For this exercise we computed the density, Young's modulus and lattice parameter c of 9 crystals with the wurtzite structure with PBEsol, using CP2K, and collected the results in the following table.

```json
[
  {"crystal": "RhTe", "density (g/cm³)": 8.03, "Young's modulus (GPa)": 21.2, "c (Å)": 8.2264},
  {"crystal": "InAs", "density (g/cm³)": 5.47, "Young's modulus (GPa)": 63.9, "c (Å)": 7.1115},
  {"crystal": "ZnTe", "density (g/cm³)": 5.61, "Young's modulus (GPa)": 61.4, "c (Å)": 7.0971},
  {"crystal": "AlAs", "density (g/cm³)": 3.61, "Young's modulus (GPa)": 94.5, "c (Å)": 6.6396},
  {"crystal": "GaAs", "density (g/cm³)": 5.17, "Young's modulus (GPa)": 100.1, "c (Å)": 6.6295},
  {"crystal": "WC", "density (g/cm³)": 13.20, "Young's modulus (GPa)": 182.3, "c (Å)": 5.9657},
  {"crystal": "BAs", "density (g/cm³)": 5.14, "Young's modulus (GPa)": 287.8, "c (Å)": 5.5958},
  {"crystal": "GaN", "density (g/cm³)": 6.02, "Young's modulus (GPa)": 265.0, "c (Å)": 5.2110},
  {"crystal": "AlN", "density (g/cm³)": 3.22, "Young's modulus (GPa)": 294.9, "c (Å)": 4.9993}
]
```

There is a general tendency in the table for the Young's modulus to decrease as the lattice parameter c increases. Contrary to this tendency, InAs has a larger lattice parameter c than ZnTe (7.1115 Å against 7.0971 Å), while its Young's modulus is higher (63.9 GPa against 61.4 GPa). The series BAs 287.8 GPa, AlAs 94.5 GPa, GaAs 100.1 GPa, InAs 63.9 GPa shows that moving one element down its group does not shift the Young's modulus consistently in one direction.